## Crystals of space group R3m: band gap and effective electron mass

The table holds calculated band gap and effective electron mass of 6 crystals of space group R3m. Method: BLYP. Program: SIESTA. Before these calculations, the structures had been relaxed with r2SCAN. The mean atomic mass is not a calculated result. It follows from the formula.

| crystal | band gap (eV) | electron mass (mₑ) | mean atomic mass (u) |
|---|---|---|---|
| Ga3In2N5 | 0.3 | 0.07 | 50.9 |
| B2SbAs | 1.0 | 0.31 | 54.6 |
| B2SbP | 0.6 | 0.32 | 43.6 |
| SiC | 2.3 | 0.37 | 20.0 |
| ScGe3H3O6 | 2.0 | 0.91 | 27.8 |
| ZrHf2TiO8 | 2.0 | 2.40 | 52.0 |

Crystals with a larger band gap mostly have a larger effective electron mass as well. SiC does not follow this. Its band gap is larger than that of ZrHf2TiO8, 2.3 eV against 2.0 eV. Yet its effective electron mass is smaller: 0.37 mₑ against 2.40 mₑ. The band gap is largest for SiC (2.3 eV) and smallest for Ga3In2N5 (0.3 eV).